# Calculated mean nearest-neighbour distance and density of crystals that contain palladium

Here are the mean nearest-neighbour distance and density I calculated for 9 crystals that contain palladium, using SevenNet-0 as implemented in SevenNet. I included the mean atomic mass, though it comes from the formula alone and not from the calculations.

```
crystal,mean atomic mass (u),mean nearest-neighbour distance (Å),density (g/cm³)
In6Pd (P4/mmm),114,2.95,7.367
LaPd2As2 (I4/mmm),100,2.71,8.344
LaPd2Si (R-3m),95,2.71,7.689
Sr2Pd4BiAsP2 (Amm2),95,2.66,7.458
Fe3NiPdPt (Amm2),88,2.53,11.150
Ni2PdRuGe4 (Pm),77,2.45,8.603
Fe2CoNi3Pd2 (C2/m),70,2.54,9.562
Ni3Pd3Si2Ge (P-6),69,2.38,8.806
LiAuPdO2 (Imm2),68,2.06,9.115
```

The density and the mean atomic mass broadly run against each other here, so that a higher density usually comes with a lower mean atomic mass. Not every pair fits, though. Fe3NiPdPt has a density of 11.150 g/cm³ and Ni3Pd3Si2Ge one of 8.806 g/cm³, so Fe3NiPdPt is the one with the higher density, and still its mean atomic mass of 88 u is higher than the 69 u of Ni3Pd3Si2Ge. Fe3NiPdPt comes out with the highest density in the table (11.150 g/cm³), and In6Pd with the lowest density (7.367 g/cm³). Averaged over the 4 crystals that contain nickel, the density is 9.530 g/cm³, compared with 7.995 g/cm³ for the rest.